**Table of ionisation energy, electron affinity and band gap: sheets that contain chlorine**

This table holds the ionisation energy, electron affinity and band gap of 14 sheets that contain chlorine, calculated with PBEsol+D3(BJ) in GPAW 26.7.0. The geometries come from an earlier relaxation with PBE+D3(BJ).

| crystal | form | ionisation energy (eV) | electron affinity (eV) | band gap (eV) |
|---|---|---|---|---|
| LiBiCl4 | single layer | 7.44 | 4.6 | 2.790 |
| CaCdCl4 | single layer | 8.06 | 4.0 | 4.016 |
| AlCl3 | 3 layers | 7.78 | 2.6 | 5.162 |
| Cd2HgCl6 | 2 layers | 7.68 | 4.9 | 2.742 |
| Bi2BrClO2 | 2 layers | 7.09 | 4.9 | 2.213 |
| ZnCd2Cl6 | single layer | 7.90 | 4.0 | 3.939 |
| Cd3HgBr3Cl5 | single layer | 7.39 | 4.7 | 2.714 |
| ZnCdCl4 | single layer | 7.90 | 3.8 | 4.138 |
| MgCdCl4 | 3 layers | 7.86 | 4.0 | 3.877 |
| Mg2BrCl3 | single layer | 8.16 | 2.4 | 5.782 |
| MgZnCl4 | 3 layers | 7.90 | 3.7 | 4.246 |
| BiClO | 3 layers | 7.48 | 5.0 | 2.523 |
| LiBiBr2Cl2 | 5 layers | 6.77 | 4.3 | 2.502 |
| GaTeCl | single layer | 6.33 | 3.9 | 2.388 |

On the whole, the electron affinity is smaller where the band gap is larger. An exception is LiBiCl4: its band gap is larger than that of GaTeCl (2.790 eV against 2.388 eV), yet its electron affinity is larger (4.6 eV against 3.9 eV). Mean electron affinity: 4.7 eV for the 4 crystals that contain bismuth, 3.8 eV for the others. Of all entries, BiClO comes out with the largest electron affinity (5.0 eV). The smallest electron affinity is that of Mg2BrCl3, at 2.4 eV.